### Comparing point defects in crystals that contain germanium by maximum atomic spin moment and gap between filled and empty levels

For 8 point defects in crystals that contain germanium, we calculated the maximum atomic spin moment and gap between filled and empty levels with AM05, using VASP 6.6.1, and gathered the results in the table. These calculations start from structures that had already been relaxed with another method, PBE.

| crystal | crystal structure | defect | max. spin moment of an atom (μB) | gap between filled and empty levels (eV) |
|---|---|---|---|---|
| Mg2GeSnO6 | R3 | Bi-doped, cell of 40 atoms | 0.150 | 0.000 |
| Hf2SiGeO8 | I-4 | In-doped, cell of 24 atoms | 0.084 | 0.000 |
| SiGe | Pmm2 | Si vacancy (next to 3 Ge and 1 Si), cell of 31 atoms | 0.004 | 0.000 |
| SiGe5N8 | Pm | C-doped, cell of 28 atoms | 0.374 | 0.442 |
| Si4Ge3C | Pm | C vacancy (site 2 of 2), cell of 31 atoms | 0.000 | 0.000 |
| Mg2TiGeO6 | R3 | Mg-on-Ge antisite, cell of 40 atoms | 0.214 | 0.023 |
| Si5GeN8 | Pm | N interstitial, cell of 29 atoms | 0.541 | 0.704 |
| Si2GeN4 | P1 | Sb-doped, cell of 28 atoms | 0.221 | 0.143 |

Among the 3 crystals that contain nitrogen, the mean gap between filled and empty levels is 0.430 eV. The remaining crystals average 0.005 eV. A larger gap between filled and empty levels mostly comes with a larger maximum atomic spin moment.